Using UPET with PET-OMat-S, the formation energy and mean nearest-neighbour distance were calculated for 17 crystals that contain cobalt, and the results are collected below.

| crystal | formation energy (eV/atom) | mean nearest-neighbour distance (Å) |
|---|---|---|
| Al6Co2NiIr3 (P-3m1) | -0.782 | 2.5486 |
| Ti2CoAuP2 (Pmn2_1) | -0.701 | 2.4210 |
| Co3PtSi3Ge (R3) | -0.428 | 2.3672 |
| HfCo2Sn (Heusler) | -0.394 | 2.7052 |
| CoNi4Si10 (R-3m) | -0.385 | 2.3218 |
| Fe5CoB6 (Amm2) | -0.369 | 1.9710 |
| CoNiB2 (P2_1/m) | -0.303 | 1.9488 |
| CoAs (NiAs type) | -0.256 | 2.4152 |
| TaNbCo4 (P-6m2) | -0.185 | 2.4967 |
| Fe3CoNiPt (P4mm) | -0.070 | 2.5101 |
| FeCo3Ni3Pt (P4mm) | -0.046 | 2.5025 |
| CoNi (WC type) | 0.004 | 2.4792 |
| Co7Ir3 (P3m1) | 0.043 | 2.5093 |
| Mn2CoAgSb2 (R3m) | 0.049 | 2.5459 |
| CoIr (Pm) | 0.054 | 2.5499 |
| CrCo10W (Cm) | 0.055 | 2.4583 |
| MnCoNi6 (R-3m) | 0.058 | 2.4192 |

Of all entries, the mean nearest-neighbour distance is largest for HfCo2Sn, at 2.7052 Å, and smallest for CoNiB2, at 1.9488 Å. Within this set, the formation energy shows no consistent dependence on the mean nearest-neighbour distance. With mean nearest-neighbour distance values of 2.5486 Å and 2.5459 Å, Al6Co2NiIr3 and Mn2CoAgSb2 are close in this respect. Their formation energy, however, is -0.782 eV/atom and 0.049 eV/atom respectively.

The calculations say nothing about whether each of these crystals can be produced. A number of them exist on paper only.